Crystals that contain oxygen: band gaps

We calculated the band gaps of 9 crystals that contain oxygen with PBEsol+U, using Quantum ESPRESSO. The results are summarized in the table. These calculations start from structures that had already been relaxed with PBE. The column for mean atomic mass needs no calculation, since the formula determines it.

```
crystal      structure  mean atomic mass (u)  band gap (eV)
ZrHfGe2O8          I-4                 45.25            3.8
ZrHfTiGeO8         I-4                 43.18            3.4
TiSnPb2O6         Imm2                 67.70            2.4
ZrHfPb2O6         I4mm                 78.01            2.2
TiMnO3             R3c                 30.16            2.1
Cr3FeO6             R3                 30.78            1.8
TiGeO4            Cmmm                 30.75            1.5
HfSi2PbN4O2         P1                 52.99            1.4
ZnCdO2          Pmc2_1                 52.45            0.2
```

At 3.8 eV, the band gap of ZrHfGe2O8 is the largest in the set. At the other end is ZnCdO2, with 0.2 eV. No clear trend links the mean atomic mass to the band gap in the data shown. Taking only the 3 crystals that contain zirconium, the band gap averages 3.1 eV. The remaining crystals average 1.6 eV.